**Crystals of space group Pm-3m that contain hydrogen: mean nearest-neighbour distance, Young's modulus and bulk modulus**

Below, mean nearest-neighbour distance, Young's modulus and bulk modulus for 9 crystals of space group Pm-3m that contain hydrogen. All of it was calculated in Quantum ESPRESSO at the PBEsol level.

\begin{tabular}{lrrr}
\hline
crystal & mean nearest-neighbour distance (Å) & Young's modulus (GPa) & bulk modulus (GPa) \\
\hline
Cs3RbH4 & 3.09 & 19 & 10.6 \\
K4HBr3 & 3.21 & 22 & 15.8 \\
K4H3Cl & 2.93 & 27 & 16.8 \\
K4H3F & 2.74 & 32 & 19.1 \\
Li4HI3 & 2.85 & 38 & 22.6 \\
Na4H3Cl & 2.58 & 42 & 24.1 \\
K4HF3 & 2.67 & 42 & 28.9 \\
Na3LiH4 & 2.32 & 53 & 26.1 \\
AlFe3H & 1.97 & 189 & 201.0 \\
\hline
\end{tabular}

- As the Young's modulus goes up, the mean nearest-neighbour distance mostly goes down.
- Take K4HBr3 and Cs3RbH4: the Young's modulus is higher for K4HBr3 (22 GPa against 19 GPa), but the mean nearest-neighbour distance is larger (3.21 Å against 3.09 Å).
- The mean nearest-neighbour distance spans from AlFe3H, at 1.97 Å, to K4HBr3, at 3.21 Å.